# Results for crystals that contain molybdenum: formation energies

Calculations with r2SCAN, carried out in GPAW 26.7.0, gave the formation energies of 10 crystals that contain molybdenum shown in the table. The mean atomic mass in the table was obtained from the chemical formula and was not a result of the calculations.

```
crystal    structure  mean atomic mass (u)  formation energy (eV/atom)
ZrTiMoSi6         P2                 44.84                      -0.469
NbMoS4        Pmn2_1                 52.85                      -0.860
NbMo2N3     P6_3/mmc                 54.47                      -0.696
HfTiMo2S8       C2/m                 56.23                      -1.118
Mo3AsP2          R32                 70.79                      -0.554
W3Mo5N8        P-3m1                 71.46                      -0.438
MoAs          I4_1md                 85.44                      -0.255
RuMo3         P2_1/m                 97.23                       0.242
Pd7RhMo         Fmm2                104.87                      -0.090
Nb5Pt2Mo       P-4m2                118.83                      -0.395
```

The highest formation energy in the set belonged to RuMo3, at 0.242 eV/atom, while HfTiMo2S8 had the lowest formation energy, at -1.118 eV/atom. The formation energy tended to be higher where the mean atomic mass was higher, with some exceptions. An exception was HfTiMo2S8, whose mean atomic mass of 56.23 u exceeded the 44.84 u of ZrTiMoSi6, while its formation energy of -1.118 eV/atom was lower than the -0.469 eV/atom of ZrTiMoSi6.